The table lists the surface energy and mean nearest-neighbour distance of 13 films that contain platinum, calculated with CHGNet 0.3.0 in the chgnet package.

```
crystal	crystal structure	film	surface energy (J/m²)	mean nearest-neighbour distance (Å)
NiPtGe2(010)	Pmn2_1	11.2 Å	0.92	2.439
NiPt(100)	C2/m	8.7 Å	1.24	2.564
Sr2CdPt2(100)	Immm	6.8 Å	0.57	2.845
FeCoPt(11-20)	P3m1	4.0 Å	1.42	2.444
CuPt(10-10)	R-3m	3.9 Å	1.24	2.581
PtIrSiGe(010)	P2_1/m	3.6 Å	0.92	2.395
PtRh(11-20)	R-3m	8.2 Å	1.53	2.652
ZrPt(001)	Cmcm	8.5 Å	1.06	2.747
PtSi2SnC2(010)	Imm2	4.8 Å	1.26	1.982
MnPtSb(110)	half-Heusler	6.6 Å	0.54	2.654
TiPt8(001)	I4/mmm	3.9 Å	1.33	2.675
TaPt3(100)	Pmmn	4.6 Å	0.84	2.643
Pt2SiGe(100)	Pmn2_1	3.7 Å	0.77	2.405
```

Values of the mean nearest-neighbour distance lie between 1.982 Å, for PtSi2SnC2(010), and 2.845 Å, for Sr2CdPt2(100). Across these crystals, the mean nearest-neighbour distance does not follow the surface energy in any clear way. The surface energy of CuPt(10-10) (1.24 J/m²) is close to that of PtSi2SnC2(010) (1.26 J/m²), whereas their mean nearest-neighbour distance differs clearly, 2.581 Å compared with 1.982 Å.